## Crystals that contain silicon: calculated net spin moment per atom, degree of spin polarisation near the Fermi level and density of states near the Fermi level

For 11 crystals that contain silicon, the net spin moment per atom, degree of spin polarisation near the Fermi level and density of states near the Fermi level were calculated with PBEsol using SIESTA 5.4.2, and the values are given below. All calculations were performed on structures previously relaxed with PBE. The mean atomic mass in the table is not a result of the calculations but follows from the formula.

```
crystal        structure  net moment per atom (μB)  degree of spin polarisation (%)  mean atomic mass (u)  DOS within 0.2 eV of the Fermi level (states/eV per atom)
MnSi            P6_3/mmc                      1.22                             27.4                    42                                                      0.784
CoNiSi      half-Heusler                      0.47                             64.9                    49                                                      1.591
TiSi2           fluorite                      0.11                             16.8                    35                                                      1.075
VInSi2S2            P4mm                      0.11                             45.9                    48                                                      0.481
Fe2Si              P-3m1                      0.69                             41.3                    47                                                      0.619
CrCo2Si          Heusler                      1.00                             98.8                    49                                                      0.569
VSi2BiS2            P4mm                      0.16                             50.1                    63                                                      0.509
VCo2Si           Heusler                      0.70                             32.8                    49                                                      0.991
CoNiSi2             Pmm2                      0.08                             27.6                    43                                                      0.394
SrMn2Si2            P4mm                      0.89                             52.0                    51                                                      0.592
Co3RuSi3Ge            R3                      0.12                             48.1                    54                                                      0.602
```

The degree of spin polarisation near the Fermi level ranges from 16.8 % for TiSi2 to 98.8 % for CrCo2Si. Where the degree of spin polarisation near the Fermi level is higher, the mean atomic mass is mostly higher too. Against the trend, a higher degree of spin polarisation near the Fermi level is found for CoNiSi than for Co3RuSi3Ge (64.9 % and 48.1 %), whereas the mean atomic mass of CoNiSi is lower: 49 u, compared with 54 u.